The table lists band gaps for 8 crystals of space group Amm2, calculated with PBEsol+U in VASP. The crystal structures were relaxed beforehand with r2SCAN. Mean atomic masses follow from the chemical formulas and are not results of the calculations.

\begin{tabular}{lrr}
\hline
crystal & band gap (eV) & mean atomic mass (u) \\
\hline
HfPbO3 & 2.59 & 87 \\
HfTiPb2O6 & 2.71 & 74 \\
PbZrO3 & 2.59 & 69 \\
PbTiO3 & 2.42 & 61 \\
Ba2HfTiO6 & 3.07 & 60 \\
SiPbO3 & 1.35 & 57 \\
Sr2HfTiO6 & 2.95 & 50 \\
BaTiO3 & 2.69 & 47 \\
\hline
\end{tabular}

There is no evident relation between the mean atomic mass and the band gap among the crystals listed. Averaged over the 5 crystals that contain titanium, the band gap is 2.77 eV. For the rest it is 2.18 eV. The band gap ranges from 1.35 eV for SiPbO3 to 3.07 eV for Ba2HfTiO6.